### Crystals that contain phosphorus: band gaps

The numbers below are calculated, not measured. They give band gaps for 12 crystals that contain phosphorus, from G0W0@PBEsol runs in VASP 6.6.1. The structures were relaxed with PBEsol before these calculations. I didn't calculate the mean atomic mass. It's taken from the formula of each crystal.

\begin{tabular}{lrrr}
\hline
crystal & structure & band gap (eV) & mean atomic mass (u) \\
\hline
B3PN2 & I-4m2 & 2.109 & 15 \\
GaPO4 & I-4 & 7.937 & 27 \\
Al2AsP & Pmn2\_1 & 1.980 & 40 \\
Al4GaAs2P3 & P1 & 2.063 & 42 \\
AlGa2P3 & I-4m2 & 2.167 & 43 \\
Al4As3P & Pm & 2.286 & 45 \\
NaSrP & P-62m & 2.102 & 47 \\
AlGa2InP4 & P-4m2 & 1.946 & 51 \\
Al4SbAs2P & R3m & 1.077 & 51 \\
RuP2 & Pnnm & 0.686 & 54 \\
Ga3SbP2 & I-4m2 & 1.140 & 65 \\
Ga4As3P & P-43m & 1.556 & 67 \\
\hline
\end{tabular}

For band gap, GaPO4 is at the top with 7.937 eV. RuP2 is at the bottom with 0.686 eV. Mean atomic mass and band gap tend to go opposite ways. Where the mean atomic mass is higher, the band gap is usually smaller. The trend breaks for Al4As3P and Al2AsP. Their mean atomic masses are 45 u and 40 u, their band gaps 2.286 eV and 1.980 eV. So Al4As3P has the higher mean atomic mass but a larger band gap. There is a further exception in Ga4As3P and Al4SbAs2P. Ga4As3P has the higher mean atomic mass (67 u against 51 u), but its band gap of 1.556 eV is larger than the 1.077 eV of Al4SbAs2P.